The table below lists the band gap, density and volume per atom of 8 crystals of space group R-3m, calculated with PBE in the unnamed plane-wave code.

```json
[
  {"crystal": "Be3S2", "band gap (eV)": 0.34, "density (g/cm³)": 2.435, "volume per atom (Å³)": 12.44},
  {"crystal": "BaCaS2", "band gap (eV)": 2.12, "density (g/cm³)": 3.582, "volume per atom (Å³)": 27.99},
  {"crystal": "RbAgBr2", "band gap (eV)": 2.16, "density (g/cm³)": 4.532, "volume per atom (Å³)": 32.34},
  {"crystal": "MgCdSe2", "band gap (eV)": 0.59, "density (g/cm³)": 5.478, "volume per atom (Å³)": 22.33},
  {"crystal": "Sb5S2", "band gap (eV)": 0.00, "density (g/cm³)": 5.619, "volume per atom (Å³)": 28.41},
  {"crystal": "Ti4Mo", "band gap (eV)": 0.00, "density (g/cm³)": 5.674, "volume per atom (Å³)": 16.82},
  {"crystal": "Sn2Te3O", "band gap (eV)": 0.00, "density (g/cm³)": 5.877, "volume per atom (Å³)": 29.96},
  {"crystal": "Ge4Sn", "band gap (eV)": 0.00, "density (g/cm³)": 6.287, "volume per atom (Å³)": 21.62}
]
```

A larger band gap tends to come with a lower density in this table. RbAgBr2 does not fit this tendency. Its band gap is larger than that of Be3S2 (2.16 eV against 0.34 eV), yet its density is higher (4.532 g/cm³ against 2.435 g/cm³).